This memo reports the maximum gap near the Fermi level, change in volume per atom and distance to the site's neighbours of 10 lead-doped crystals. All values were calculated with r2SCAN using VASP 6.6.1.

```
crystal	crystal structure	defect	max. gap near the Fermi level (eV)	change in volume (%)	mean distance to neighbours (Å)
RhBO3	R-3c	Pb-doped, cell of 40 atoms	0.631	4.635	2.280
CrCuS2	R3m	Pb-doped, cell of 28 atoms	0.340	4.253	2.788
AlInAsP	R3m	Pb-doped, cell of 28 atoms	0.990	3.029	2.771
AlCuTe2	I-42d	Pb-doped, cell of 32 atoms	0.925	2.531	2.968
Al4SbP3	Cm	Pb-doped, cell of 32 atoms	0.599	2.412	2.737
ZrO2	P4_2/nmc	Pb-doped, cell of 24 atoms	3.079	1.969	2.106
Sr2HfSnO6	I4/m	Pb-doped, cell of 40 atoms	3.470	1.273	2.132
Sc4InN5	I4/mmm	Pb-doped, cell of 50 atoms	0.672	0.632	2.320
SnS	Pnma	Pb-doped, cell of 32 atoms	1.171	0.437	2.769
LaAlO3	R-3c	Pb-doped, cell of 40 atoms	4.204	0.206	2.699
```

The data indicate that maximum gap near the Fermi level and change in volume per atom tend to move in opposite directions. A larger maximum gap near the Fermi level is mostly accompanied by a smaller change in volume per atom. The tendency is not followed by Pb-doped AlInAsP and Pb-doped Al4SbP3. Here Pb-doped AlInAsP has the larger maximum gap near the Fermi level, 0.990 eV compared with 0.599 eV, while its change in volume per atom of 3.029 % is larger than the value of 2.412 % for Pb-doped Al4SbP3.

Averaged over the 4 crystals that contain oxygen, the maximum gap near the Fermi level is 2.846 eV. For the others, the average is 0.783 eV. The largest maximum gap near the Fermi level in the table belongs to Pb-doped LaAlO3 (4.204 eV). The smallest belongs to Pb-doped CrCuS2 (0.340 eV).